**Crystals of space group Cmmm, calculated density of states near the Fermi level and Fermi velocity**

The table lists density of states near the Fermi level and Fermi velocity for 16 crystals of space group Cmmm, calculated with PBEsol in GPAW 26.7.0. Mean atomic mass is taken from the formula alone.

| crystal | DOS within 0.2 eV of the Fermi level (states/eV per atom) | mean atomic mass (u) | mean Fermi velocity (×10⁵ m/s) |
|---|---|---|---|
| CoNi2Pt | 1.37 | 92.8 | 2.525 |
| AgRh | 1.33 | 105.4 | 3.463 |
| Ni3Cu | 1.33 | 59.9 | 2.290 |
| MnNi2Pt | 0.93 | 91.9 | 3.196 |
| TaRu | 0.87 | 141.0 | 4.464 |
| ReW | 0.83 | 185.0 | 6.976 |
| Ti2AlGa | 0.83 | 48.1 | 3.278 |
| VMo3 | 0.55 | 84.7 | 6.018 |
| MnAg3 | 0.49 | 94.6 | 5.144 |
| HfTiGe2 | 0.48 | 92.9 | 3.928 |
| NbWMo2 | 0.45 | 117.2 | 7.410 |
| Ti2SnO | 0.39 | 57.6 | 3.794 |
| Cu2SnSb | 0.39 | 91.9 | 10.285 |
| ZnAl | 0.37 | 46.2 | 13.479 |
| Ti2SiO | 0.34 | 35.0 | 3.495 |
| AlCu | 0.26 | 45.3 | 8.648 |

Crystals with a higher density of states near the Fermi level mostly have a lower Fermi velocity, with some exceptions. One exception: the density of states near the Fermi level of ReW is higher than that of Ti2SiO, 0.83 states/eV per atom against 0.34 states/eV per atom, yet its Fermi velocity, 6.976 ×10⁵ m/s, is higher than 3.495 ×10⁵ m/s. The highest density of states near the Fermi level belongs to CoNi2Pt (1.37 states/eV per atom), the lowest density of states near the Fermi level to AlCu (0.26 states/eV per atom).